# Computed volume per atom, effective electron mass and density for crystals that contain tellurium

For 10 crystals that contain tellurium, I calculated the volume per atom, effective electron mass and density with PBE as implemented in VASP. The results are collected in the following table. The mean atomic mass in the table is not a result of the calculations but follows directly from the chemical formula.

```
crystal        structure  volume per atom (Å³)  electron mass (mₑ)  mean atomic mass (u)  density (g/cm³)
Mg8TeSeS6             Pm                24.695               0.239                  37.1            2.494
Mg4TeS3             Amm2                25.598               0.257                  40.1            2.603
Zn2BeTeS2           Imm2                20.986               0.204                  55.2            4.372
Mg2TeSe           P4/nmm                23.895               0.251                  63.8            4.433
Mg3HgTe4             R3m                35.050               0.087                  98.0            4.642
Zn2BeCdTe2Se2       Cmm2                26.215               0.115                  83.2            5.268
Cd6Te5Se            P31m                35.126               0.054                 116.0            5.482
LiBiTe2             R-3m                29.976               0.155                 117.8            6.524
Cd2Pb8Te5S5           Cm                31.222               0.267                 134.0            7.129
PbTe           rock salt                35.399               0.137                 167.4            7.853
```

Crystals with a higher mean atomic mass tend to have a larger volume per atom as well, although the trend is not without exceptions. For Zn2BeTeS2 and Mg8TeSeS6, the trend is reversed: Zn2BeTeS2 has the higher mean atomic mass of the two (55.2 u and 37.1 u), but the volume per atom of Zn2BeTeS2 (20.986 Å³) is smaller than that of Mg8TeSeS6 (24.695 Å³).